# Crystals that contain carbon: volume per atom and density

Using VASP 6.6.1 with r2SCAN+rVV10, we computed the volume per atom and density of 12 crystals that contain carbon. The table summarizes the results. Unlike the other columns, the mean atomic mass follows directly from the formula.

```
crystal             volume per atom (Å³)  density (g/cm³)  mean atomic mass (u)
NbC (rock salt)                     11.2             7.78                 52.46
SiC (wurtzite)                      10.3             3.23                 20.05
CeCr2Si2C (P4/mmm)                  14.0             6.16                 52.05
SiC (zinc blende)                   10.3             3.23                 20.05
H4C (P-42_1c)                        8.9             0.60                  3.21
H4C (I-43m)                          9.1             0.58                  3.21
Be3C (I4/mmm)                        7.0             2.33                  9.76
SiC (P6_3mc)                        10.3             3.23                 20.05
ZrC (NiAs type)                     13.0             6.60                 51.62
H4C (I-42m)                          8.7             0.61                  3.21
WC (WC type)                        10.4            15.61                 97.93
ZrC (rock salt)                     13.0             6.58                 51.62
```

- Crystals with a larger volume per atom tend to have a higher mean atomic mass as well.
- ZrC (NiAs type) runs against this trend: its volume per atom is larger than that of WC (13.0 Å³ against 10.4 Å³), yet its mean atomic mass, at 51.62 u, is lower than the 97.93 u of WC.
- With almost equal volumes per atom, 10.3 Å³ for SiC (P6_3mc) and 10.4 Å³ for WC, the two still differ clearly in mean atomic mass: 20.05 u against 97.93 u.